# Calculated minimum optical phonon frequency, bulk modulus and estimated Vickers hardness of crystals of space group Cm

Below are calculated values for 8 crystals of space group Cm. The table gives the minimum optical phonon frequency, bulk modulus and estimated Vickers hardness, computed with PBEsol in VASP 6.6.1.

| crystal | min. optical phonon at Γ (cm⁻¹) | bulk modulus (GPa) | estimated Vickers hardness (GPa) |
|---|---|---|---|
| AlGaB2N4 | 189 | 260 | 24.8 |
| AlGa2P2N | 110 | 105 | 9.0 |
| Ga4InP5 | 65 | 81 | 7.2 |
| Ga5SbAs4 | 53 | 65 | 6.0 |
| Ga4Sb2AsP | 44 | 62 | 5.8 |
| Al3SbAsP | 73 | 69 | 5.6 |
| Ga3In2As5 | 48 | 63 | 5.2 |
| Ga5InSb3As3 | 35 | 56 | 4.8 |

The minimum optical phonon frequency and the bulk modulus tend to rise together. A higher minimum optical phonon frequency usually comes with a higher bulk modulus. Al3SbAsP and Ga4InP5 break the tendency. With 73 cm⁻¹, Al3SbAsP has a higher minimum optical phonon frequency than Ga4InP5, which has 65 cm⁻¹. Yet the bulk modulus of Al3SbAsP, 69 GPa, is lower than that of Ga4InP5, 81 GPa. The highest bulk modulus belongs to AlGaB2N4, at 260 GPa. The lowest belongs to Ga5InSb3As3, at 56 GPa. The 5 crystals that contain arsenic have a mean bulk modulus of 63 GPa. The others have a mean of 149 GPa.